A table of crystals of space group P3m1 with formation energy and band gap

The formation energy and band gap below are computed values. We got them with LDA in Quantum ESPRESSO, for 7 crystals of space group P3m1. One column doesn't come from the calculations: the mean atomic mass. You get that from the formula.

| crystal | formation energy (eV/atom) | band gap (eV) | mean atomic mass (u) |
|---|---|---|---|
| AlInSbAs | −0.15 | 0.000 | 84.62 |
| Ta3Co8Mo | −0.26 | 0.000 | 92.52 |
| GaInAsP | −0.26 | 0.270 | 72.61 |
| Al3BN4 | −1.44 | 4.499 | 18.47 |
| Si3SnC4 | 0.10 | 1.026 | 31.38 |
| Si3GeC4 | −0.12 | 1.773 | 25.62 |
| Si3PbC4 | 0.35 | 0.228 | 42.44 |

Take Si3GeC4 1.773 eV, Si3SnC4 1.026 eV, Si3PbC4 0.228 eV. One element swaps for the next one down the group. The band gap falls each time. The mean atomic mass and the band gap mostly pull in opposite directions. The crystals with the higher mean atomic mass tend to have the smaller band gap. But look at GaInAsP and Si3PbC4. GaInAsP has the higher mean atomic mass, 72.61 u against 42.44 u. Yet its band gap is larger: 0.270 eV against 0.228 eV.

Keep in mind that LDA tends to give band gaps below the measured values.